## Calculated change in volume per atom, distance to the site's neighbours and maximum gap near the Fermi level for point defects in crystals that contain tin

The table lists 8 point defects in crystals that contain tin with their change in volume per atom, distance to the site's neighbours and maximum gap near the Fermi level. I calculated all values with HSE06 in the unnamed code.

| crystal | crystal structure | defect | change in volume (%) | mean distance to neighbours (Å) | max. gap near the Fermi level (eV) |
|---|---|---|---|---|---|
| SnO2 | rutile | 6.25% P | 6.158 | 2.37 | 1.45 |
| ZnSnP2 | I-42d | 12.5% Br | 4.691 | 2.84 | 0.65 |
| Cd2Sn2Sb3P | C2 | 8.33% Bi | 1.704 | 2.97 | 0.55 |
| Sn3Pb3Se5S | P3m1 | Bi-doped, cell of 48 atoms | -0.106 | 2.93 | 0.23 |
| SnS | Pnma | Ca-doped, cell of 32 atoms | -0.806 | 2.79 | 1.38 |
| CdSnO3 | Pnma | Ga-doped, cell of 40 atoms | -1.092 | 2.01 | 2.08 |
| Cu2ZnSnS4 | I-4 | 12.5% Si | -1.125 | 2.16 | 1.54 |
| Sr2SnO4 | Cmce | Ge-doped, cell of 28 atoms | -3.240 | 1.92 | 4.60 |

I see a tendency for a larger distance to the site's neighbours to go with a smaller maximum gap near the Fermi level. It is not without exceptions. Cd2Sn2Sb3P with 8.33% Bi and Bi-doped Sn3Pb3Se5S do not fit the tendency. With 2.97 Å against 2.93 Å, Cd2Sn2Sb3P with 8.33% Bi has the larger distance to the site's neighbours, while its maximum gap near the Fermi level of 0.55 eV is larger than the 0.23 eV of Bi-doped Sn3Pb3Se5S. For maximum gap near the Fermi level, the range runs from 0.23 eV for Bi-doped Sn3Pb3Se5S up to 4.60 eV for Ge-doped Sr2SnO4.